The table lists the mean nearest-neighbour distance and surface energy of 18 films that contain phosphorus, calculated with PET-OMat-S in UPET.

| crystal | crystal structure | film | mean nearest-neighbour distance (Å) | surface energy (J/m²) |
|---|---|---|---|---|
| WP2(100) | Cmc2_1 | 9.6 Å | 2.28 | 2.124 |
| MnP(001) | Pnma | 8.7 Å | 2.28 | 1.867 |
| Co2P(001) | Pnma | 6.5 Å | 2.19 | 1.821 |
| Al2PN(11-20) | R-3m | 7.8 Å | 2.10 | 0.842 |
| Mg3P2(11-20) | P-3m1 | 10.3 Å | 2.57 | 0.839 |
| AlP(10-10) | wurtzite | 10.1 Å | 2.33 | 0.788 |
| GaP(110) | zinc blende | 11.7 Å | 2.36 | 0.747 |
| AlB2P3(11-20) | P3m1 | 3.4 Å | 1.94 | 0.665 |
| GaAlP2(11-20) | R3m | 3.9 Å | 2.31 | 0.652 |
| Ga2InAs2P(100) | I-4m2 | 6.1 Å | 2.48 | 0.571 |
| Al2SbP(11-20) | P3m1 | 6.1 Å | 2.43 | 0.523 |
| AlInAsP(11-20) | R3m | 8.2 Å | 2.45 | 0.518 |
| Ga3As2P(11-20) | P3m1 | 3.9 Å | 2.38 | 0.469 |
| Ga2In3As3P2(11-20) | R3m | 8.2 Å | 2.50 | 0.464 |
| Ga2SbP(11-20) | R-3m | 5.6 Å | 2.59 | 0.460 |
| In2SbP(11-20) | P3m1 | 8.9 Å | 2.63 | 0.303 |
| AlInSbP(11-20) | P3m1 | 4.3 Å | 2.46 | 0.272 |
| K3P(0001) | P6_3/mmc | 15.2 Å | 3.36 | 0.188 |

In most cases, a crystal with a higher surface energy has a smaller mean nearest-neighbour distance. One exception is Mg3P2(11-20). It has a higher surface energy than Ga3As2P(11-20), 0.839 J/m² against 0.469 J/m², but a larger mean nearest-neighbour distance, 2.57 Å against 2.38 Å. WP2(100) and AlB2P3(11-20) form a further exception: WP2(100) has the higher surface energy (2.124 J/m² against 0.665 J/m²), yet its mean nearest-neighbour distance is larger than that of AlB2P3(11-20) (2.28 Å against 1.94 Å). The mean nearest-neighbour distance ranges from 1.94 Å for AlB2P3(11-20) to 3.36 Å for K3P(0001).